This table holds the calculated band gap, effective electron mass, effective hole mass and volume per atom of 6 crystals that contain bromine. The calculations were done in GPAW 26.7.0 at the PBEsol level.

\begin{tabular}{lrrrr}
\hline
crystal & band gap (eV) & electron mass (mₑ) & hole mass (mₑ) & volume per atom (Å³) \\
\hline
CsPbBrCl2 (P4/mmm) & 1.4 & 0.195 & 0.2 & 37.118 \\
Cs2Pb2Br3Cl3 (R-3m) & 1.5 & 0.216 & 0.1 & 37.770 \\
Cs4Pb4Br11Cl (Pm) & 2.8 & 0.670 & 1.6 & 36.390 \\
Cs2AlInBr2Cl4 (I4/mmm) & 2.2 & 0.381 & 0.8 & 31.396 \\
MgCuHBr2 (P2/m) & 1.4 & 0.445 & 1.1 & 19.382 \\
Cs2SnPbBr4Cl2 (I4/mmm) & 0.8 & 0.141 & 0.1 & 37.609 \\
\hline
\end{tabular}

In most cases, the crystal with the larger volume per atom has the smaller effective hole mass. Cs4Pb4Br11Cl and Cs2AlInBr2Cl4 go against this tendency. With a volume per atom of 36.390 Å³, Cs4Pb4Br11Cl is above Cs2AlInBr2Cl4 (31.396 Å³), while the effective hole mass of Cs4Pb4Br11Cl, 1.6 mₑ, is larger than that of Cs2AlInBr2Cl4, 0.8 mₑ. Of all crystals here, MgCuHBr2 comes out with the smallest volume per atom, 19.382 Å³. At the other end is Cs2Pb2Br3Cl3, with 37.770 Å³.